Calculated maximum atomic spin moment and gap between filled and empty levels of point defects in crystals that contain silicon

The table covers 6 point defects in crystals that contain silicon. Their maximum atomic spin moment and gap between filled and empty levels were obtained from calculations with vdW-DF2 in SIESTA. All calculations start from structures previously relaxed with PBEsol.

\begin{tabular}{lrrrr}
\hline
crystal & crystal structure & defect & max. spin moment of an atom (μB) & gap between filled and empty levels (eV) \\
\hline
Mg2SiGeO6 & R3 & Mg vacancy (site 2 of 2), cell of 39 atoms & 0.31 & 0.00 \\
Zn4SiGeO8 & I-4 & Zn vacancy, cell of 27 atoms & 0.28 & 0.00 \\
Si2GeO6 & C2 & Ga-doped, cell of 36 atoms & 0.19 & 0.03 \\
Si3H & – & H vacancy, sheet, cell of 31 atoms & 0.65 & 0.54 \\
ZnSiO3 & C2/m & O interstitial, cell of 31 atoms & 1.25 & 0.62 \\
SiGeN2O & Cm & P-doped, cell of 30 atoms & 0.68 & 1.11 \\
\hline
\end{tabular}

The gap between filled and empty levels follows the maximum atomic spin moment in most cases: a larger maximum atomic spin moment, a larger gap between filled and empty levels. Compare the Mg vacancy in Mg2SiGeO6 and Ga-doped Si2GeO6: maximum atomic spin moment 0.31 μB and 0.19 μB, gap between filled and empty levels 0.00 eV and 0.03 eV. Despite the larger maximum atomic spin moment, the Mg vacancy in Mg2SiGeO6 has the smaller gap between filled and empty levels.